For 14 crystals that contain tungsten we calculated the mean nearest-neighbour distance, maximum zone-centre phonon frequency without LO shift, minimum optical phonon frequency and formation energy with MACE-MPA-0 in MACE, and the table collects the results.

| crystal | structure | mean nearest-neighbour distance (Å) | max. phonon at Γ, no LO shift (cm⁻¹) | min. optical phonon at Γ (cm⁻¹) | formation energy (eV/atom) |
|---|---|---|---|---|---|
| TaW6 | C2/m | 2.743 | 204 | 96.6 | -0.05 |
| Pt2W | I4/mmm | 2.751 | 154 | 75.7 | -0.21 |
| Cd2RhW | Heusler | 2.836 | 163 | 48.1 | 0.70 |
| Ta3W3C5 | Cm | 2.098 | 643 | 73.4 | -0.33 |
| Zr2TiWSi4 | Pm | 2.523 | 381 | 93.9 | -0.65 |
| RhIrW6 | Pm-3 | 2.551 | 146 | -39.5 | 0.00 |
| TiW2 | Fmmm | 2.735 | 239 | 115.1 | -0.04 |
| HfW4CN4 | R3m | 2.165 | 604 | -77.4 | -0.34 |
| NbAlW | P-6m2 | 2.660 | 242 | -150.5 | 0.11 |
| MnWAs | P4/nmm | 2.481 | 294 | 44.1 | 0.07 |
| CrWSi2Ge2 | Amm2 | 2.585 | 325 | 133.3 | -0.09 |
| Al4Cu2W3 | C222 | 2.578 | 353 | -99.1 | 0.18 |
| NbW2C3 | P-3m1 | 2.178 | 522 | -56.8 | -0.04 |
| TaVWSi6 | I4mm | 2.573 | 391 | 95.9 | -0.40 |

The maximum zone-centre phonon frequency without LO shift and the mean nearest-neighbour distance mostly pull in opposite directions here. Where the maximum zone-centre phonon frequency without LO shift is higher, the mean nearest-neighbour distance is usually smaller. TiW2 and RhIrW6 go against the trend. TiW2 has the higher maximum zone-centre phonon frequency without LO shift of the two (239 cm⁻¹ versus 146 cm⁻¹), but its mean nearest-neighbour distance of 2.735 Å is larger than the 2.551 Å we get for RhIrW6. The mean nearest-neighbour distance is largest for Cd2RhW (2.836 Å) and smallest for Ta3W3C5 (2.098 Å).

Look at the signs first. Imaginary phonon frequencies get printed as negative numbers, so a minus sign in this table means the crystal isn't stable in this arrangement.